Calculated mean nearest-neighbour distance and density for crystals that contain iridium

We calculated mean nearest-neighbour distance and density for 16 crystals that contain iridium with PBE, using Quantum ESPRESSO 7.5. The table gives the results. Measured volumes are usually slightly smaller than those from PBE, so the densities here are likely slightly too low.

| crystal | structure | mean nearest-neighbour distance (Å) | density (g/cm³) |
|---|---|---|---|
| CuHg2Ir | P4/mmm | 2.796 | 16.084 |
| AgPtIr3 | R3m | 2.724 | 19.172 |
| RhIr | P4/mmm | 2.719 | 17.179 |
| FePt2Ir | Heusler | 2.685 | 17.776 |
| IrRu4 | I4/mmm | 2.684 | 14.186 |
| Nb6AuIr | P-4m2 | 2.650 | 11.174 |
| AlCuIr2 | P3m1 | 2.606 | 14.171 |
| Co2RhIr | Pmm2 | 2.580 | 13.452 |
| Al2CoIr | Heusler | 2.551 | 9.906 |
| NiIrMo6 | Pm-3 | 2.522 | 11.399 |
| Co2Ir | CdI2 type | 2.515 | 13.765 |
| IrRuSi4 | P4/mmm | 2.463 | 7.286 |
| Ni3IrSi4 | Pm | 2.323 | 7.744 |
| IrO2 | fluorite | 2.143 | 12.287 |
| VIrO3 | R3c | 2.013 | 9.058 |
| CuIrO3 | R-3c | 1.916 | 9.437 |

The highest density is found for AgPtIr3 and the lowest density for IrRuSi4, at 19.172 g/cm³ and 7.286 g/cm³. Where the density is higher, the mean nearest-neighbour distance is mostly larger as well. An exception: the density of Co2Ir is higher than that of Nb6AuIr (13.765 g/cm³ against 11.174 g/cm³), whereas its mean nearest-neighbour distance is smaller (2.515 Å against 2.650 Å).